### Computed substitution energy, distance to the site's neighbours and change in volume per atom for aluminium-doped crystals that contain germanium

Calculated with MACE-MPA-0 in MACE 0.3.16, the substitution energy, distance to the site's neighbours and change in volume per atom of 9 aluminium-doped crystals that contain germanium are collected in the table below.

```
crystal     crystal structure                      defect  substitution energy (eV)  mean distance to neighbours (Å)  change in volume (%)
Si5Ge                   P-3m1  Al-doped, cell of 48 atoms                      0.49                             2.44                 0.414
SiGeN2O                  P2_1  Al-doped, cell of 30 atoms                      0.27                             1.83                 1.071
ZnCu2GeSe4              I-42m  Al-doped, cell of 32 atoms                     −1.51                             2.42                −0.287
Si7Ge5                     Cm  Al-doped, cell of 24 atoms                      0.45                             2.45                 0.835
Si3Ge4Sn                   Cm  Al-doped, cell of 32 atoms                      0.11                             2.50                 0.534
Si4Ge                     R3m  Al-doped, cell of 30 atoms                      0.48                             2.46                 1.108
Mg2SiGeN4                P2_1  Al-doped, cell of 32 atoms                      1.16                             1.88                 1.150
BeCdGe2As4                I-4  Al-doped, cell of 40 atoms                     −0.55                             2.48                −1.114
TiPtGe           half-Heusler  Al-doped, cell of 24 atoms                     −0.13                             2.59                −0.012
```

Of all entries, Al-doped Mg2SiGeN4 shows the highest substitution energy and Al-doped ZnCu2GeSe4 the lowest, with 1.16 eV and −1.51 eV respectively. Where the substitution energy is higher, the change in volume per atom is usually larger too.

Compare Al-doped Si5Ge and Al-doped SiGeN2O. Although the substitution energy of Al-doped Si5Ge is higher (0.49 eV against 0.27 eV), its change in volume per atom (0.414 %) is smaller than the 1.071 % of Al-doped SiGeN2O. On average, the substitution energy is 0.49 eV for the 6 crystals that contain silicon and −0.73 eV for the rest. All defects are taken as neutral, with energies referred to atoms exchanged with the pure elements.